Crystals of space group P4/nmm compared by volume per atom and density

Calculations with SevenNet-0 in SevenNet 0.13.0 supplied the volume per atom and density for the 9 crystals of space group P4/nmm listed here. The mean atomic mass is included for reference. It depends only on the formula and not on any calculation.

```
crystal  volume per atom (Å³)  density (g/cm³)  mean atomic mass (u)
Hf2Cu3                   16.0            11.40                   110
BaCdSbF                  26.6             6.09                    98
Ta2CN                    11.1            14.46                    97
LaRuSi                   21.4             6.92                    89
PbClF                    21.1             6.87                    87
BaCdAsF                  24.2             5.88                    86
NiRu                     12.2            10.86                    80
BaCdPF                   23.2             5.37                    75
YMnSi                    18.4             5.17                    57
```

The spread in volume per atom is bounded by Ta2CN, at 11.1 Å³, and BaCdSbF, at 26.6 Å³. Crystals with a larger volume per atom tend, on the whole, to have a lower density.

The tendency does not hold everywhere. For BaCdSbF, the volume per atom is 26.6 Å³, above the 18.4 Å³ of YMnSi, but the density of BaCdSbF, 6.09 g/cm³, is higher than that of YMnSi, 5.17 g/cm³. The higher density of BaCdSbF compared with YMnSi follows entirely from its heavier atoms, with a mean atomic mass of 98 u against 57 u. This outweighs the larger volume per atom of BaCdSbF. The volume per atom increases without interruption in the series BaCdPF 23.2 Å³, BaCdAsF 24.2 Å³, BaCdSbF 26.6 Å³, in which one element descends through its group. For the 3 members of the table that contain cadmium, the mean volume per atom comes to 24.7 Å³. The other crystals reach a mean of 16.7 Å³.

A calculation of this type cannot establish that a crystal can be made, and some of those considered here are so far known only from theory.